### Calculated density of states near the Fermi level and substitution energy of chlorine-doped crystals that contain sulfur

For 19 chlorine-doped crystals that contain sulfur, the density of states near the Fermi level and substitution energy below were calculated with PBE+D3(BJ) using GPAW 26.7.0.

| crystal | crystal structure | defect | DOS within 0.4 eV of the Fermi level (states/eV per atom) | substitution energy (eV) |
|---|---|---|---|---|
| Zr2Pt3Se8S2 | P-3m1 | Cl-doped, cell of 45 atoms | 0.21 | −0.2 |
| Bi4SeS | P-3m1 | Cl-doped, cell of 36 atoms | 0.38 | −1.0 |
| Pt2TeS3 | P3m1 | Cl-doped, cell of 24 atoms | 0.29 | 0.1 |
| TaS2 | CdI2 type | Cl-doped, cell of 27 atoms | 0.34 | −0.5 |
| Ta3NbS8 | Pmm2 | Cl-doped, cell of 24 atoms | 0.55 | −0.6 |
| TaMoSe2S2 | R3m | Cl-doped, cell of 24 atoms | 0.44 | 0.3 |
| TaNbSe2S2 | P3m1 | Cl-doped, cell of 24 atoms | 0.57 | −0.4 |
| PtSeS | P3m1 | Cl-doped, cell of 27 atoms | 0.26 | 0.6 |
| NbWS4 | P-6m2 | Cl-doped, cell of 24 atoms | 0.38 | 0.8 |
| Hf2Te2SeS | P3m1 | Cl-doped, cell of 24 atoms | 0.45 | −0.1 |
| NbVW2S8 | Pmm2 | Cl-doped, cell of 24 atoms | 0.38 | 0.8 |
| TaPtSeS3 | P3m1 | Cl-doped, cell of 24 atoms | 0.41 | 0.7 |
| TiMoSe2S2 | P-6m2 | Cl-doped, cell of 24 atoms | 0.44 | −0.7 |
| VSeS | P6_3mc | Cl-doped, cell of 24 atoms | 0.61 | −0.3 |
| NbMoS4 | P-6m2 | Cl-doped, cell of 24 atoms | 0.28 | −0.7 |
| Pt2TeSeS2 | P3m1 | Cl-doped, cell of 24 atoms | 0.34 | 0.4 |
| SnTeS | P3m1 | Cl-doped, cell of 24 atoms | 0.48 | −0.3 |
| TaMoS4 | P-6m2 | Cl-doped, cell of 24 atoms | 0.44 | 0.7 |
| ReSnS4 | P-6m2 | Cl-doped, cell of 24 atoms | 0.46 | 1.2 |

The highest density of states near the Fermi level belongs to Cl-doped VSeS (0.61 states/eV per atom), the lowest density of states near the Fermi level to Cl-doped Zr2Pt3Se8S2 (0.21 states/eV per atom). The density of states near the Fermi level shows no clear dependence on the substitution energy in these data. Mean density of states near the Fermi level: 0.30 states/eV per atom for the 5 crystals that contain platinum, 0.44 states/eV per atom for the rest. Defect energies are for neutral defects, with atoms exchanged with the pure elements.